# Comparison of crystals that contain niobium by elastic constant C44, elastic constant C13 and density

For 13 crystals that contain niobium, the table gives the elastic constant C44, elastic constant C13 and density. These are calculated values, obtained with PBE in VASP.

| crystal | structure | C44 (GPa) | C13 (GPa) | density (g/cm³) |
|---|---|---|---|---|
| NbRe2 | I4/mmm | 134.33 | 212.42 | 16.2 |
| NbMoN2 | P-6m2 | 96.35 | 194.62 | 8.6 |
| TaNbN | P4/nmm | 87.30 | 184.91 | 12.0 |
| TaNbMo3 | R3m | 108.57 | 183.55 | 11.2 |
| NbMoN2 | P6_3/mmc | 248.42 | 181.01 | 8.6 |
| Nb4CS2N | P-3m1 | 95.53 | 149.91 | 7.0 |
| Nb2WMo2 | I4/mmm | 79.27 | 144.83 | 11.2 |
| NbSiC2 | P-4m2 | 59.39 | 141.23 | 4.8 |
| Li2TaNbO6 | P4mm | 38.45 | 74.63 | 5.0 |
| Na2TaNbO6 | P4/m | 83.73 | 61.55 | 5.6 |
| TiNbSi2 | P4/mmm | 15.50 | 44.62 | 4.9 |
| KNbS3 | R3m | 2.32 | 24.09 | 3.1 |
| TaNbSe8 | P422 | 25.44 | 11.18 | 6.5 |

At 248.42 GPa, NbMoN2 (P6_3/mmc) tops the table in elastic constant C44, while KNbS3 sits at the bottom with 2.32 GPa. As a rough rule in this set, the higher the elastic constant C44, the higher the elastic constant C13, with some pairs breaking the pattern. There are exceptions, NbMoN2 (P6_3/mmc) among them. Its elastic constant C44 (248.42 GPa) is higher than that of NbMoN2 (P-6m2) (96.35 GPa), while its elastic constant C13 (181.01 GPa) is lower than that of NbMoN2 (P-6m2) (194.62 GPa).